Calculated effective electron mass and density for crystals that contain phosphorus

Here we list effective electron mass and density for 9 crystals that contain phosphorus. The calculations used HSE06 and were run in the unnamed code.

| crystal | structure | electron mass (mₑ) | density (g/cm³) |
|---|---|---|---|
| Ba3ZnP2O | P4/mmm | 0.47 | 4.20 |
| GaAlP2 | P3m1 | 0.32 | 3.22 |
| Ga6SbAsP4 | C222 | 0.14 | 4.63 |
| AlInAsP | P3m1 | 0.14 | 4.25 |
| AlIn2AsP2 | Cm | 0.11 | 4.42 |
| Zn2Sn2SbP3 | C2 | 0.09 | 4.88 |
| GaIn2AsP2 | Cm | 0.08 | 4.89 |
| ZnSnSbP | Cc | 0.06 | 5.21 |
| Zn2Sn2Sb3P | C2 | 0.04 | 5.43 |

The density is highest for Zn2Sn2Sb3P and lowest for GaAlP2. The values are 5.43 g/cm³ and 3.22 g/cm³. Crystals with a larger effective electron mass mostly have a lower density. There are exceptions. One exception is Ba3ZnP2O. It has a larger effective electron mass than GaAlP2 (0.47 mₑ against 0.32 mₑ), but its density is higher (4.20 g/cm³ against 3.22 g/cm³). Some of these crystals exist only on paper. The calculations do not show which ones can be made.